In the table, 12 crystals that contain germanium are given with their formation energy, density and mean nearest-neighbour distance, which were obtained from r2SCAN calculations in VASP 6.6.1.

| crystal | structure | formation energy (eV/atom) | density (g/cm³) | mean nearest-neighbour distance (Å) |
|---|---|---|---|---|
| Ni2Pd4Ge2Sn | Pm | −0.420 | 10.108 | 2.47 |
| Zn3SiGe2C3S3 | P31c | −0.135 | 4.715 | 2.06 |
| Ni4Si5Ge3 | P-43m | −0.228 | 5.910 | 2.37 |
| Ge2Sn5Pb3 | R3m | 0.166 | 6.490 | 2.79 |
| GePbSb2TeSe4 | Cm | −0.259 | 5.926 | 2.67 |
| Ni8Si6GeSn | Amm2 | −0.286 | 7.035 | 2.33 |
| SrGeTeO6 | P312 | −2.033 | 5.237 | 1.98 |
| ZnCu2GeTe4 | I-4 | −0.238 | 5.921 | 2.58 |
| W3Ge4 | I4/mmm | 0.114 | 13.203 | 2.65 |
| Cu8SiGe3 | I4mm | 0.071 | 7.818 | 2.42 |
| Ga4SiGeSe2 | I-4 | −0.329 | 4.759 | 2.43 |
| NbSi3Ge2C2 | Amm2 | 0.275 | 4.559 | 2.04 |

No clear relation between formation energy and mean nearest-neighbour distance is seen in this table. The 3 crystals that contain tellurium have a mean formation energy of −0.843 eV/atom, the others one of −0.086 eV/atom.